# Calculated electron affinity, minimum direct gap and ionisation energy of films that contain magnesium

The electron affinity, minimum direct gap and ionisation energy of 8 films that contain magnesium were calculated with r2SCAN by means of VASP. The values are reported in the table below. Relaxation of the crystal structures had been carried out with PBE before the present calculations were made.

\begin{tabular}{lrrrrr}
\hline
crystal & crystal structure & film & electron affinity (eV) & minimum direct gap (eV) & ionisation energy (eV) \\
\hline
MgSiSb2(010) & Pna2\_1 & 13.5 Å & 4.14 & 1.21 & 5.1 \\
Mg2AsI(11-20) & R3m & 11.2 Å & 3.48 & 1.70 & 5.1 \\
Mg2TeS(010) & Cm & 10.8 Å & 3.03 & 2.86 & 5.9 \\
Mg2SeS(11-20) & R3m & 10.3 Å & 3.02 & 3.39 & 6.4 \\
MgTe(11-20) & wurtzite & 11.5 Å & 2.94 & 3.23 & 6.2 \\
MgS(001) & rock salt & 13.1 Å & 2.42 & 3.80 & 5.8 \\
MgO(110) & rock salt & 10.5 Å & 2.27 & 2.58 & 4.9 \\
LiMgH3(11-20) & R3c & 7.4 Å & 2.17 & 3.84 & 5.6 \\
\hline
\end{tabular}

- Among the crystals listed, LiMgH3(11-20) has the largest minimum direct gap, at 3.84 eV, whereas the smallest minimum direct gap, 1.21 eV, belongs to MgSiSb2(010).
- As a rule, though not without exceptions, the crystals with the larger minimum direct gaps are those with the smaller electron affinities.
- Comparison of Mg2SeS(11-20) with MgO(110) shows a departure from this pattern. The minimum direct gap of Mg2SeS(11-20) is larger (3.39 eV compared with 2.58 eV), whereas its electron affinity is larger (3.02 eV compared with 2.27 eV).
- Averaged over the 3 crystals that contain sulfur, the minimum direct gap amounts to 3.35 eV. For the rest of the table the corresponding mean is 2.51 eV.